## Density of states near the Fermi level and maximum shift of a host atom of point defects in crystals that contain silicon

We calculated the density of states near the Fermi level and maximum shift of a host atom of 11 point defects in crystals that contain silicon. The method was PBE, and the program was VASP 6.6.1.

| crystal | crystal structure | defect | DOS within 0.4 eV of the Fermi level (states/eV per atom) | max. shift of a host atom (Å) |
|---|---|---|---|---|
| TiTaSi2 | R-3m | Ta-on-Ti antisite, cell of 28 atoms | 0.58 | 0.029 |
| NiPtSi | I-4m2 | Pt vacancy, cell of 23 atoms | 0.47 | 0.115 |
| FeNiSi4 | R-3m | Si-on-Ni antisite, cell of 24 atoms | 0.37 | 0.116 |
| Ni3RuSi8 | Cmmm | Ni interstitial, cell of 25 atoms | 0.28 | 0.136 |
| TaSi2 | P6_422 | H interstitial, cell of 28 atoms | 0.30 | 0.143 |
| CoSi2 | fluorite | Si-on-Co antisite, cell of 24 atoms | 0.26 | 0.143 |
| Co2NiSi6 | P-3m1 | Co vacancy, cell of 35 atoms | 0.24 | 0.188 |
| NbWMoSi6 | Fmm2 | B interstitial, cell of 28 atoms | 0.19 | 0.254 |
| WMoSi4 | P2_1/m | O interstitial, cell of 25 atoms | 0.17 | 0.299 |
| Si2GeC | P3m1 | O interstitial, cell of 33 atoms | 0.14 | 0.521 |
| SiGe4Sn3 | P3m1 | Sn vacancy (site 3 of 3), cell of 31 atoms | 0.27 | 0.543 |

As a rule, the maximum shift of a host atom is smaller where the density of states near the Fermi level is higher. The rule does not always hold. The B interstitial in NbWMoSi6 and the Sn vacancy in SiGe4Sn3 are a counterexample. With 0.27 states/eV per atom against 0.19 states/eV per atom, the Sn vacancy in SiGe4Sn3 has the higher density of states near the Fermi level. But its maximum shift of a host atom is larger: 0.543 Å, against 0.254 Å for the B interstitial in NbWMoSi6. The Ta-on-Ti antisite in TiTaSi2 has the highest density of states near the Fermi level in the table, 0.58 states/eV per atom. The O interstitial in Si2GeC has the lowest, 0.14 states/eV per atom.